## Longitudinal speed of sound, Debye temperature and formation energy of crystals that contain vanadium

The table lists the longitudinal speed of sound, Debye temperature and formation energy of 14 crystals that contain vanadium, calculated with MACE-MPA-0 in MACE 0.3.16. The mean atomic mass given in the table is obtained from the formula, not from the calculations.

| crystal | longitudinal speed of sound (km/s) | elastic Debye temperature (K) | formation energy (eV/atom) | mean atomic mass (u) |
|---|---|---|---|---|
| TiVCo2Si2 (Pmn2_1) | 7.192 | 548.32 | −0.73 | 45 |
| TaNbVN3 (Pm) | 7.092 | 558.54 | −0.97 | 61 |
| HfNb2VSi8 (Imm2) | 6.714 | 502.42 | −0.44 | 53 |
| Ta2VN3 (P3) | 5.902 | 430.01 | −0.97 | 76 |
| HfNbV2N4 (P4/mmm) | 6.622 | 528.72 | −1.17 | 54 |
| VCuS2 (P-3m1) | 4.655 | 309.70 | −0.55 | 45 |
| TiNbVN3 (C2/m) | 7.819 | 645.28 | −1.23 | 39 |
| Ti3V5Cr16 (P-43m) | 6.477 | 455.04 | −0.02 | 51 |
| ZrVN (Pmn2_1) | 6.347 | 434.44 | −0.99 | 52 |
| VCrNi8 (P4/m) | 6.200 | 491.12 | −0.10 | 57 |
| HfVCN (P4/mmm) | 6.842 | 606.33 | −0.94 | 64 |
| TaVC (P-3m1) | 6.233 | 462.67 | −0.53 | 81 |
| Zr3HfV2N6 (P-3m1) | 6.881 | 551.41 | −1.19 | 53 |
| TiV2W3N6 (Imm2) | 7.038 | 583.17 | −0.72 | 65 |

TiNbVN3 has the highest Debye temperature (645.28 K) and VCuS2 the lowest (309.70 K). For most crystals in the table, a higher Debye temperature corresponds to a higher longitudinal speed of sound. The trend is broken by HfVCN and TiVCo2Si2. With 606.33 K, HfVCN has a higher Debye temperature than TiVCo2Si2 with 548.32 K, but the longitudinal speed of sound of HfVCN (6.842 km/s) is lower than that of TiVCo2Si2 (7.192 km/s). VCrNi8 and Ti3V5Cr16 also deviate from the trend: VCrNi8 has the higher Debye temperature (491.12 K against 455.04 K), but its longitudinal speed of sound is lower (6.200 km/s against 6.477 km/s). The 8 crystals that contain nitrogen have a mean Debye temperature of 542.24 K. For the others, the mean is 461.55 K.